## Calculated mean nearest-neighbour distance and surface energy for films with (110) faces

The mean nearest-neighbour distance and surface energy given here for 16 films with (110) faces are results of SevenNet-0 calculations carried out with SevenNet.

| crystal | crystal structure | film | mean nearest-neighbour distance (Å) | surface energy (J/m²) |
|---|---|---|---|---|
| MnNi(110) | CsCl type | 12.2 Å | 2.4844 | 1.5 |
| Li2ClF(110) | P4/mmm | 11.8 Å | 2.1829 | -0.1 |
| FeN(110) | zinc blende | 8.9 Å | 1.7790 | 1.1 |
| BeFeCoSi(110) | F-43m | 9.4 Å | 2.2794 | 1.9 |
| LiAlF4(110) | P-43m | 8.8 Å | 1.7312 | 0.3 |
| PbSe(110) | rock salt | 6.6 Å | 3.0077 | 0.4 |
| PdRh(110) | P4/mmm | 9.6 Å | 2.6526 | 1.4 |
| Si2GeC(110) | I-42d | 8.8 Å | 1.9898 | 0.9 |
| Ti4CO(110) | I4_1md | 7.4 Å | 2.0671 | 1.8 |
| ZrCdCu2(110) | Heusler | 9.1 Å | 2.7121 | 1.3 |
| CdHgS2(110) | Pmn2_1 | 14.6 Å | 2.5181 | 0.2 |
| Al3Cu(110) | P4/mmm | 3.9 Å | 2.5857 | 0.9 |
| ZnSiP2(110) | I-42d | 9.6 Å | 2.2604 | 0.6 |
| LiRh2As(110) | Heusler | 6.2 Å | 2.5167 | 1.1 |
| MnGaCo2(110) | Heusler | 8.0 Å | 2.4545 | 1.8 |
| NiIr(110) | P4/mmm | 15.1 Å | 2.5735 | 2.3 |

No systematic connection between the mean nearest-neighbour distance and the surface energy can be made out from the values listed. The surface energy ranges from -0.1 J/m² for Li2ClF(110) to 2.3 J/m² for NiIr(110).